Calculated data: distance to the site's neighbours and maximum gap near the Fermi level of 12 indium-doped crystals. Method: r2SCAN. Program: VASP.

```
crystal     crystal structure                      defect  mean distance to neighbours (Å)  max. gap near the Fermi level (eV)
TlPbI3                   Cmcm  In-doped, cell of 30 atoms                           3.1438                                1.22
CdAs2                  I4_122  In-doped, cell of 24 atoms                           2.7799                                0.32
SrTiO3       cubic perovskite  In-doped, cell of 40 atoms                           2.7719                                0.87
HfSn3S8                  R-3m  In-doped, cell of 24 atoms                           2.6336                                1.00
MgCd3Se2S2               Cmm2  In-doped, cell of 32 atoms                           2.6071                                1.46
ZnHgSeS                  Pmm2  In-doped, cell of 32 atoms                           2.5662                                0.48
ZnCu2GeS4              Pmn2_1  In-doped, cell of 32 atoms                           2.4495                                0.92
BP                zinc blende  In-doped, cell of 54 atoms                           2.3053                                1.15
LuAl3O6                    R3  In-doped, cell of 40 atoms                           2.1910                                5.20
MgGeN2                 Pna2_1  In-doped, cell of 32 atoms                           2.1094                                2.80
YF3                 ReO3 type  In-doped, cell of 32 atoms                           2.1072                                6.88
ZnSiO3                    R-3  In-doped, cell of 40 atoms                           2.1054                                3.86
```

The distance to the site's neighbours of In-doped TlPbI3 is 3.1438 Å, the largest here. The distance to the site's neighbours of In-doped ZnSiO3 is 2.1054 Å, the smallest here. A larger maximum gap near the Fermi level mostly goes with a smaller distance to the site's neighbours in this table. In-doped TlPbI3 goes against this: its maximum gap near the Fermi level is larger than that of In-doped ZnHgSeS (1.22 eV against 0.48 eV), yet its distance to the site's neighbours is larger (3.1438 Å against 2.5662 Å).